**Formation energy, volume per atom, shear modulus and density for a set of crystals of four elements**

Here are 15 crystals of four elements with their formation energy, volume per atom, shear modulus and density. None of these numbers were measured. They come from SevenNet-l3i5 calculations run in SevenNet.

```
crystal               formation energy (eV/atom)  volume per atom (Å³)  shear modulus (GPa)  density (g/cm³)
Mg2TiGeO6 (C2/m)                           -2.41                   9.7                   53             4.52
Mn3GaCo3Pb (P4mm)                           0.17                  13.3                   67             9.68
Ce2SiSnO8 (I-4m2)                          -2.70                  14.3                   37             5.37
Zr2HfNbN4 (I-4m2)                          -1.55                  11.8                  109             8.97
Na4MnTe2Cl2 (I4/mmm)                       -1.05                  26.7                   10             3.27
Al3InAs3P (Amm2)                           -0.45                  24.3                   32             3.86
Sc2TaNbRu4 (P4/mmm)                        -0.58                  16.2                   51             9.84
Co2Ir2Si3Ge (Pm)                           -0.53                  13.3                   59            10.26
Mg3Al2Si3N8 (Pm)                           -1.12                  10.8                   94             3.09
Co2Ni2Si3Ge (Pm)                           -0.46                  12.3                   41             6.61
SrZrNi4P4 (C2/m)                           -0.84                  14.3                   48             6.24
YScInN3 (P3m1)                             -1.13                  13.1                   89             6.12
Mn3In4Ni8Re (Pm-3m)                        -0.01                  13.9                   24             9.54
LaYAl2O6 (Fm-3m)                           -3.24                  10.7                  120             5.86
LaYTa2O8 (C2)                              -3.24                  13.4                   59             7.44
```

The shear modulus and the volume per atom tend to move in opposite directions. Where the shear modulus is higher, the volume per atom is usually smaller. The tendency does not hold for YScInN3 and Mg2TiGeO6. With 89 GPa against 53 GPa, YScInN3 has the higher shear modulus, but with 13.1 Å³ against 9.7 Å³, its volume per atom is larger. LaYAl2O6 has the highest shear modulus in the table, at 120 GPa. Na4MnTe2Cl2 has the lowest, at 10 GPa.